**Young's modulus and minimum direct gap of crystals that contain phosphorus**

For 9 crystals that contain phosphorus, the Young's modulus and minimum direct gap were calculated with PBE using the unnamed code and are given below.

```
crystal	structure	Young's modulus (GPa)	minimum direct gap (eV)
Al2Ga3AsP4	R3m	117.77	1.333
Al4SbAs2P	Pmm2	95.70	0.839
ZnSiP2	I-42d	133.34	1.357
Ga3AsP2	P3m1	116.54	0.946
Al4GaAs4P	R3m	103.70	1.257
ZnCdP4	F222	76.78	1.590
RbPH2O4	Fdd2	30.88	5.186
Al5AsP4	Imm2	114.60	1.462
Y4P3F3	P2/m	64.89	0.161
```

No consistent connection is found here between minimum direct gap and Young's modulus. Values of Young's modulus extend from 30.88 GPa, calculated for RbPH2O4, up to 133.34 GPa, calculated for ZnSiP2. A mean Young's modulus of 109.66 GPa is found for the 5 crystals that contain arsenic. The others average 76.47 GPa.